The table collects calculated maximum zone-centre phonon frequency without LO shift, shear modulus and longitudinal speed of sound for 9 crystals that contain silicon. The method was SevenNet-0, and the program SevenNet 0.13.0.

```
crystal,"max. phonon at Γ, no LO shift (cm⁻¹)",shear modulus (GPa),longitudinal speed of sound (km/s)
Si7PbC8 (P3m1),843.7,102.26,8.3
Co2NiPtSi4 (Pm),377.2,54.63,5.6
TiNi2MoSi2 (Pmc2_1),372.0,50.42,6.1
ZrHfSi4 (P2/c),299.1,50.09,5.5
CoNi2PtSi4 (Pm),388.7,46.96,5.4
La2SiGeO7 (Cm),930.4,34.67,5.7
Si8Ge5C (R3m),540.8,33.03,5.8
TaNiSi (half-Heusler),263.5,29.66,4.5
PdPtSi2 (Pmn2_1),325.6,28.82,4.4
```

As a rule, though not always, the crystals whose shear modulus is higher are also those whose longitudinal speed of sound is higher. An exception is ZrHfSi4: its shear modulus is higher than that of Si8Ge5C (50.09 GPa against 33.03 GPa), yet its longitudinal speed of sound is lower (5.5 km/s against 5.8 km/s). Looking down the column for shear modulus, we find the highest value for Si7PbC8 (102.26 GPa) and the lowest for PdPtSi2 (28.82 GPa).